The table lists bulk modulus and elastic constant C13 for 10 crystals that contain selenium. I calculated all values with GFN1-xTB in tblite 0.8.0.

```
crystal     structure  bulk modulus (GPa)  C13 (GPa)
ZrWSe4          P-6m2               49.92       15.4
ZrW3Se8         P-6m2               51.54       13.5
ZrW3Se5S3        P3m1               55.38       14.5
W2Se3S          P-3m1               56.83       11.6
WSeS            P-6m2               59.32       12.1
WSeS              R3m               60.78       14.6
ZnPb6Se7         R-3m               70.69       58.0
ZnPb3Te3Se     P4/mmm               80.59       17.1
Be4Te3Se        P-4m2               86.32       58.6
BeSe         wurtzite               88.73       26.4
```

A higher elastic constant C13 tends to go with a higher bulk modulus, though not in every case. ZrWSe4 and WSeS (P-6m2) go against this. ZrWSe4 has the higher elastic constant C13 (15.4 GPa against 12.1 GPa), yet its bulk modulus is lower: 49.92 GPa against 59.32 GPa. The elastic constant C13 hardly differs between ZnPb6Se7 (58.0 GPa) and Be4Te3Se (58.6 GPa). The bulk modulus does: 70.69 GPa against 86.32 GPa.